What we had here were 8 crystals of space group P3m1, and for each of them we calculated the lattice parameter c, mean nearest-neighbour distance and degree of spin polarisation near the Fermi level with rVV10, using the unnamed code.

```json
[
  {"crystal": "FeNi2Br5Cl", "c (Å)": 18.0106, "mean nearest-neighbour distance (Å)": 2.5644, "degree of spin polarisation (%)": 100.00},
  {"crystal": "Mg2FeBr5Cl", "c (Å)": 18.3765, "mean nearest-neighbour distance (Å)": 2.6446, "degree of spin polarisation (%)": 100.00},
  {"crystal": "Cd2FeBr5Cl", "c (Å)": 18.3794, "mean nearest-neighbour distance (Å)": 2.7380, "degree of spin polarisation (%)": 100.00},
  {"crystal": "Ti2CrSe2S4", "c (Å)": 17.1812, "mean nearest-neighbour distance (Å)": 2.4491, "degree of spin polarisation (%)": 59.22},
  {"crystal": "V2TeSe2S", "c (Å)": 12.4674, "mean nearest-neighbour distance (Å)": 2.5108, "degree of spin polarisation (%)": 47.76},
  {"crystal": "Ti2VSe2S4", "c (Å)": 17.5662, "mean nearest-neighbour distance (Å)": 2.4530, "degree of spin polarisation (%)": 46.15},
  {"crystal": "Ti2MnSe2S4", "c (Å)": 17.3651, "mean nearest-neighbour distance (Å)": 2.4438, "degree of spin polarisation (%)": 23.48},
  {"crystal": "Re2TeS3", "c (Å)": 12.7305, "mean nearest-neighbour distance (Å)": 2.4797, "degree of spin polarisation (%)": 9.74}
]
```

When we lined up mean nearest-neighbour distance against degree of spin polarisation near the Fermi level, the crystals with a larger mean nearest-neighbour distance mostly had a higher degree of spin polarisation near the Fermi level too, though not in every case. An exception we marked was Re2TeS3. Its mean nearest-neighbour distance of 2.4797 Å was larger than the 2.4491 Å of Ti2CrSe2S4, but its degree of spin polarisation near the Fermi level of 9.74 % came out lower than the 59.22 % of Ti2CrSe2S4. When we split the table, the 5 crystals that contain sulfur averaged a degree of spin polarisation near the Fermi level of 37.27 % and the rest one of 100.00 %.